# Band gap, ionisation energy and electron affinity for a set of sheets that contain phosphorus

Below you will find 8 sheets that contain phosphorus, together with their band gap, ionisation energy and electron affinity. These numbers were calculated using VASP 6.6.1 and HSEsol. A separate method, PBEsol, was used to relax the crystal structures before these calculations were run.

| crystal | band gap (eV) | ionisation energy (eV) | electron affinity (eV) |
|---|---|---|---|
| SnPHO3 | 5.101 | 6.796 | 1.7 |
| SnPHS3 | 2.788 | 6.287 | 3.5 |
| P2Se3 | 2.615 | 5.980 | 3.4 |
| AlGaPBr | 0.952 | 5.779 | 4.8 |
| GeSnPBr | 1.227 | 5.512 | 4.3 |
| GeSnPI | 1.438 | 5.462 | 4.0 |
| BP | 1.339 | 5.428 | 4.1 |
| Al2PBr | 1.005 | 5.232 | 4.2 |

The largest band gap in this table is that of SnPHO3, 5.101 eV, while the smallest is that of AlGaPBr, 0.952 eV. The electron affinity and the band gap tend to move in opposite directions in this table, although not without exception. Compared with P2Se3, SnPHS3 has the larger electron affinity (3.5 eV against 3.4 eV), yet its band gap of 2.788 eV is larger than the 2.615 eV of P2Se3. The mean band gap is 1.061 eV for the 3 crystals that contain bromine, and 2.656 eV for those that do not.